## Calculated surface energy and work function of films with (100) faces

For 16 films with (100) faces, the surface energy and work function were calculated with CP2K 2026.2 at the PBEsol level. The results are given in the table.

```
crystal,crystal structure,film,surface energy (J/m²),work function (eV)
LaIr2Si2(100),P4/nmm,8.4 Å,1.786,4.24
Al5Ag(100),C2/m,14.1 Å,0.945,4.07
Mg3RuC4(100),Immm,3.4 Å,1.181,2.85
CsMnP(100),P4/nmm,7.6 Å,0.554,2.45
TiGeSb(100),P4/nmm,3.7 Å,1.262,4.46
HfNiSiGe(100),Pmn2_1,7.8 Å,1.430,4.19
NbVN2(100),Imm2,4.3 Å,3.256,3.89
LaNi2Ge2(100),I4/mmm,8.3 Å,1.389,3.82
CoB(100),Pnma,10.2 Å,3.546,3.89
Ga3Co(100),P4_2/mnm,9.3 Å,1.723,4.47
AlGa4As5(100),I-4,4.5 Å,1.081,4.71
TiMo(100),Cmmm,6.3 Å,2.839,3.66
Ta3NbN4(100),Imm2,7.3 Å,3.469,4.53
Al3In(100),I4/mmm,6.3 Å,0.776,4.39
Nb5V2(100),C2/m,9.3 Å,2.469,4.08
NbWMoSi6(100),Fmm2,9.1 Å,2.419,4.34
```

The extremes of the surface energy are given by CoB(100) with 3.546 J/m² at the upper end and by CsMnP(100) with 0.554 J/m² at the lower end. No systematic dependence of the surface energy on the work function can be discerned from these data. For the 4 entries that contain niobium, the surface energy averages 2.903 J/m². The remaining entries average 1.543 J/m².